## Calculated volume per atom, density and formation energy for crystals that contain silver

Here you will find calculated values of the volume per atom, density and formation energy for 10 crystals that contain silver. The calculations were done with SevenNet-0 in SevenNet. Please keep in mind that the mean atomic mass follows from the formula alone and did not come out of the calculations.

| crystal | volume per atom (Å³) | density (g/cm³) | mean atomic mass (u) | formation energy (eV/atom) |
|---|---|---|---|---|
| ScAgS2 (P3m1) | 21.1 | 4.27 | 54.24 | −1.231 |
| Ag3AsO3 (R3c) | 14.5 | 7.29 | 63.79 | −0.557 |
| RbAgO (I4/mmm) | 25.9 | 4.48 | 69.78 | −0.802 |
| CsAgO (I4/mmm) | 28.6 | 4.98 | 85.59 | −0.803 |
| KIn2AgSe2 (P-3m1) | 27.3 | 5.42 | 89.09 | −0.570 |
| ScAgSn (P-62m) | 21.8 | 6.90 | 90.51 | −0.485 |
| Ag2PbO2 (C2/c) | 19.0 | 7.94 | 90.99 | −0.567 |
| CuAg2Sn (P3m1) | 18.7 | 8.83 | 99.50 | 0.128 |
| Ag2HgGeSe4 (I-42m) | 27.7 | 6.03 | 100.61 | −0.223 |
| AgPtMo2 (Pmm2) | 15.8 | 12.98 | 123.71 | 0.047 |

AgPtMo2 has the highest density in this set, 12.98 g/cm³, while ScAgS2 has the lowest, 4.27 g/cm³. The formation energy and the density tend to go together in this table: a higher formation energy usually comes with a higher density. Ag2HgGeSe4 and Ag2PbO2 go against this tendency. The formation energy of Ag2HgGeSe4 (−0.223 eV/atom) is higher than that of Ag2PbO2 (−0.567 eV/atom), yet its density (6.03 g/cm³) is lower than the density of Ag2PbO2 (7.94 g/cm³).